Calculated substitution energy, change in volume per atom and distance to the site's neighbours of antimony-doped crystals

The following table contains substitution energy, change in volume per atom and distance to the site's neighbours for 16 antimony-doped crystals. The values were calculated with MACE 0.3.16 at the MACE-MPA-0 level.

```
crystal	crystal structure	defect	substitution energy (eV)	change in volume (%)	mean distance to neighbours (Å)
YPtBi	half-Heusler	Sb-doped, cell of 24 atoms	-0.53	-0.825	2.8429
Ti2SnC	P6_3/mmc	Sb-doped, +1.6% biaxial strain in the (0001) plane, cell of 32 atoms	-0.07	-0.260	3.0763
Ga2Ag2Te3S	C2	Sb-doped, cell of 32 atoms	0.82	-0.187	2.7073
BeTe	zinc blende	Sb-doped, cell of 32 atoms	1.63	0.119	2.4445
HfSnO4	Cmmm	Sb-doped, cell of 24 atoms	6.52	0.154	2.0505
SnPbSe2	R-3m	Sb-doped, cell of 28 atoms	0.67	0.176	2.9340
MgZn6Te2Se5	R3m	Sb-doped, cell of 42 atoms	1.89	0.363	2.9788
PbF2	fluorite	Sb-doped, cell of 24 atoms	1.66	0.962	2.5033
Si3Ge	R-3m	Sb-doped, cell of 32 atoms	0.56	1.290	2.5767
Si6GeC5	Cm	Sb-doped, cell of 48 atoms	1.58	1.323	2.4498
NbMoN2	P-6m2	Sb-doped, cell of 36 atoms	4.67	1.402	2.2109
HgS	P3_221	Sb-doped, cell of 24 atoms	0.82	2.035	2.6802
Si4SnC5	P3m1	Sb-doped, cell of 40 atoms	3.13	2.461	2.1120
SiC	Cm	Sb-doped, cell of 32 atoms	2.56	2.607	2.1532
Si2GeN4	Pm	Sb-doped, cell of 28 atoms	3.21	2.636	1.9442
CoSi2	fluorite	Sb-doped, cell of 24 atoms	4.61	6.110	2.6628
```

- The largest distance to the site's neighbours in the table is found for Sb-doped Ti2SnC (3.0763 Å), the smallest for Sb-doped Si2GeN4 (1.9442 Å).
- Crystals with a larger distance to the site's neighbours tend to have a lower substitution energy.
- This tendency is not followed by Sb-doped MgZn6Te2Se5 and Sb-doped Si3Ge. Although Sb-doped MgZn6Te2Se5 has the larger distance to the site's neighbours (2.9788 Å against 2.5767 Å), its substitution energy is higher (1.89 eV against 0.56 eV).
- For Sb-doped CoSi2 relative to Sb-doped BeTe, too, the tendency is not observed. With 2.6628 Å against 2.4445 Å, the distance to the site's neighbours of Sb-doped CoSi2 is larger, whereas its substitution energy of 4.61 eV is higher than the value of 1.63 eV found for Sb-doped BeTe.
- The substitution energy is 0.82 eV for Sb-doped HgS and 4.61 eV for Sb-doped CoSi2, a clear difference, even though the distance to the site's neighbours is almost the same (2.6802 Å and 2.6628 Å).

The defects are taken as neutral, and their energies refer to atoms exchanged with the pure elements.